**Calculated mean nearest-neighbour distance and estimated Vickers hardness of crystals that contain phosphorus**

The mean nearest-neighbour distance and estimated Vickers hardness of 13 crystals that contain phosphorus are listed in the table below. All values were calculated with MACE-MPA-0 in MACE 0.3.16.

```
crystal           structure  mean nearest-neighbour distance (Å)  estimated Vickers hardness (GPa)
B4PN3                    Cm                                 1.63                             20.33
BP              zinc blende                                 1.96                             14.31
AlGa2P2N               P3m1                                 2.18                              7.27
Al4GaP5                Imm2                                 2.38                              6.58
Al2AsP                P-4m2                                 2.41                              6.17
Ga5As2P3                R3m                                 2.41                              6.07
Al2Ga3InP6             P3m1                                 2.39                              6.05
AlGaIn2P4             P-42m                                 2.45                              5.76
Al8In2SbAs4P5            Cm                                 2.43                              5.25
Al3In2As3P2            Imm2                                 2.45                              4.94
Al8In2Sb2As3P5           Cm                                 2.44                              4.87
Ga2In4As3P3              P1                                 2.49                              4.18
Ga2In4As5P               Cm                                 2.53                              3.75
```

An inverse relation between mean nearest-neighbour distance and estimated Vickers hardness is seen: the crystals with a larger mean nearest-neighbour distance mostly show a lower estimated Vickers hardness. The tendency does not hold for Al2AsP and Al2Ga3InP6. With a mean nearest-neighbour distance of 2.41 Å, Al2AsP exceeds Al2Ga3InP6 (2.39 Å), but its estimated Vickers hardness, 6.17 GPa, is higher than that of Al2Ga3InP6, 6.05 GPa. When the table is divided into the 7 crystals that contain indium and the others, mean estimated Vickers hardnesses of 4.97 GPa and 10.12 GPa are found, respectively.